### Values of mean nearest-neighbour distance, density and formation energy in crystals that contain platinum

This entry gives the calculated mean nearest-neighbour distance, density and formation energy for 13 crystals that contain platinum, obtained with WC in SIESTA. The mean atomic mass does not come from the calculations. It follows from the formula.

\begin{tabular}{lrrrr}
\hline
crystal & mean nearest-neighbour distance (Å) & density (g/cm³) & mean atomic mass (u) & formation energy (eV/atom) \\
\hline
Li2PtCl6 (Fm-3m) & 2.54 & 3.412 & 46.9 & -1.0736 \\
Pt7Si4 (P-6m2) & 2.46 & 14.436 & 134.4 & -0.4189 \\
Sr2Pt3O8 (R-3m) & 2.09 & 7.962 & 68.3 & -1.5037 \\
Co2Pt2Si3Ge (Pm) & 2.31 & 10.143 & 83.1 & -0.5777 \\
Ca2Pt3O8 (R-3m) & 2.07 & 7.693 & 61.0 & -1.5423 \\
PtTe (P4\_2/mmc) & 2.61 & 10.119 & 161.3 & 0.0781 \\
Ag2PtCl6 (Fm-3m) & 2.52 & 5.235 & 69.3 & -0.4126 \\
NiPtSiGe (Pm) & 2.37 & 10.319 & 88.6 & -0.5066 \\
Pt4Pb7Sb (R3) & 2.75 & 12.688 & 196.0 & -0.0871 \\
Pt4Bi7Sb (R3) & 2.77 & 12.776 & 197.1 & -0.1950 \\
TiPtSi (Pnma) & 2.47 & 10.238 & 90.3 & -1.0640 \\
Ta3Pt5W2 (P4/mmm) & 2.76 & 20.044 & 188.6 & -0.4615 \\
YMgPt (P-62m) & 2.83 & 8.185 & 102.8 & -0.9438 \\
\hline
\end{tabular}

A higher mean atomic mass generally goes along with a higher density in this table, although the trend is not strict. Against the trend, the density of PtTe is lower than that of NiPtSiGe, 10.119 g/cm³ against 10.319 g/cm³, although its mean atomic mass is higher, 161.3 u against 88.6 u. Another exception appears with Pt7Si4 and Pt4Pb7Sb. Although Pt4Pb7Sb has the higher mean atomic mass, 196.0 u compared with 134.4 u for Pt7Si4, its density of 12.688 g/cm³ is lower than that of Pt7Si4, which is 14.436 g/cm³. Although the atoms of Pt4Pb7Sb are heavier, Pt4Pb7Sb is the less dense of the two, because its atoms take up more room: 25.66 Å³ per atom against 15.45 Å³ for Pt7Si4. At 20.044 g/cm³, the density of Ta3Pt5W2 is the highest in the table. The lowest density belongs to Li2PtCl6, with 3.412 g/cm³.